# Results for crystals that contain antimony: band gaps

Entries: 6 crystals that contain antimony. Columns: band gaps, as calculated with revM11 in VASP 6.6.1. Before these runs, all structures were relaxed using r2SCAN. Only the mean atomic mass is not computed here. It is derived from the formula.

```json
[
  {"crystal": "In6SbP5 (P3m1)", "band gap (eV)": 4.087, "mean atomic mass (u)": 80.5},
  {"crystal": "In4SbAsP2 (I-42m)", "band gap (eV)": 4.403, "mean atomic mass (u)": 89.7},
  {"crystal": "Ga6SbP5 (P3m1)", "band gap (eV)": 4.692, "mean atomic mass (u)": 57.9},
  {"crystal": "Al6SbP5 (P3m1)", "band gap (eV)": 5.096, "mean atomic mass (u)": 36.5},
  {"crystal": "Ga4SbAsP2 (I-42m)", "band gap (eV)": 5.362, "mean atomic mass (u)": 67.2},
  {"crystal": "Al4SbAsP2 (I-42m)", "band gap (eV)": 5.671, "mean atomic mass (u)": 45.8}
]
```

The band gap tends to fall as the mean atomic mass rises, with some exceptions. The comparison between In4SbAsP2 and In6SbP5 breaks the pattern. The mean atomic mass is 89.7 u for In4SbAsP2 and 80.5 u for In6SbP5, but the band gap of In4SbAsP2, 4.403 eV, is larger than the 4.087 eV found for In6SbP5.